Calculated density, volume per atom and formation energy of crystals of space group Amm2

Calculations with SevenNet-l3i5+D3(BJ) in SevenNet yield the density, volume per atom and formation energy of the 9 crystals of space group Amm2 in the table.

| crystal | density (g/cm³) | volume per atom (Å³) | formation energy (eV/atom) |
|---|---|---|---|
| Al3InN4 | 4.5 | 11.6 | -1.071 |
| SrTiO3 | 5.1 | 12.0 | -3.238 |
| SrZrO3 | 5.2 | 14.6 | -3.275 |
| Sr2ZrSnO6 | 5.7 | 14.1 | -2.798 |
| RbK2Ta3B2O12 | 5.7 | 13.4 | -2.680 |
| Ag2Bi2TeSCl4 | 6.2 | 25.0 | -0.655 |
| SrTi2PbO6 | 6.5 | 12.4 | -2.801 |
| Ba3PbO4 | 6.8 | 21.0 | -2.283 |
| YTaPb2O6 | 8.2 | 15.7 | -2.345 |

- The volume per atom of Ag2Bi2TeSCl4, 25.0 Å³, is the largest in the table, and that of Al3InN4, 11.6 Å³, is the smallest.
- Where the density is higher, the volume per atom is mostly larger too.
- A counterexample is SrTi2PbO6, whose density of 6.5 g/cm³ is higher than the 5.2 g/cm³ of SrZrO3, while its volume per atom, 12.4 Å³, is smaller than the 14.6 Å³ found for SrZrO3.
- The density of a crystal follows from its mean atomic mass in u divided by its volume per atom in Å³, times 1.6605 for a result in g/cm³.
- For the 4 crystals that contain strontium, the volume per atom averages 13.3 Å³. The remaining crystals average 17.3 Å³.